For this report I calculated the mean nearest-neighbour distances of 15 crystals of space group P-3m1 that contain boron, using MACE-MPA-0 in MACE 0.3.16, and the results are gathered in the table below. The column for mean atomic mass follows from the formula alone and did not need any calculation.

```
crystal,mean atomic mass (u),mean nearest-neighbour distance (Å)
Hf4W2BN,138.31,2.4461
Hf4Ru2BN,117.61,2.4043
Hf4Mo2BN,116.33,2.4470
Hf4Cr2BN,105.35,2.4290
ZrTa2B3,80.93,2.3292
Ta3Nb3B4C2,74.07,2.2760
Ti4In2BO,55.99,2.3564
WMoB4,53.84,1.9436
AlBAs2,46.91,2.4365
NbV2B2C,38.07,2.1597
NbV2B3,37.87,2.1814
LiAgSi2B2,32.10,2.2368
ScBP2,29.43,2.2503
LiAgB2C2,26.74,1.9070
Sc2BN3,23.79,2.1008
```

Hf4Mo2BN comes out with the largest mean nearest-neighbour distance in the table, 2.4470 Å, whilst LiAgB2C2 has the smallest mean nearest-neighbour distance, 1.9070 Å. Crystals whose mean atomic mass is higher mostly turn out to have a larger mean nearest-neighbour distance as well. WMoB4 goes against this. Its mean atomic mass is higher than that of ScBP2 (53.84 u against 29.43 u), yet its mean nearest-neighbour distance is smaller (1.9436 Å against 2.2503 Å). Likewise, ZrTa2B3 has a higher mean atomic mass than AlBAs2 (80.93 u and 46.91 u respectively), but the mean nearest-neighbour distance of ZrTa2B3 is smaller, with 2.3292 Å against 2.4365 Å. The mean nearest-neighbour distance does not change in one direction along the series Hf4Cr2BN 2.4290 Å, Hf4Mo2BN 2.4470 Å, Hf4W2BN 2.4461 Å, even though only a single element is swapped down the group.